### Volume per atom and Young's modulus of crystals of four elements: calculated values

The table lists the calculated volume per atom and Young's modulus of 9 crystals of four elements, obtained at the PET-OMAD-S level with UPET.

| crystal | structure | volume per atom (Å³) | Young's modulus (GPa) |
|---|---|---|---|
| Ca6As2Br3Cl3 | P4mm | 27.497 | 62.7 |
| SrMgCuSb2 | P3m1 | 26.667 | 37.7 |
| Ti2Nb2PdSi3 | Pmmm | 14.778 | 162.8 |
| GaB2SbN2 | Cm | 15.127 | 94.8 |
| AlIn4As3P2 | Cm | 25.901 | 73.8 |
| TaNbV2O10 | P1 | 12.913 | 97.9 |
| Al3InBAs5 | R3m | 22.059 | 89.0 |
| CsAu3IN | P3m1 | 31.735 | 16.0 |
| ZnCdAsCl | R3m | 25.533 | 32.6 |

Among these crystals, CsAu3IN had the largest volume per atom, at 31.735 Å³, and TaNbV2O10 the smallest, at 12.913 Å³. Where the volume per atom was larger, the Young's modulus was usually lower. Not every pair followed this tendency. Ca6As2Br3Cl3 had the larger volume per atom (27.497 Å³ against 25.533 Å³ for ZnCdAsCl), yet its Young's modulus was higher: 62.7 GPa against 32.6 GPa.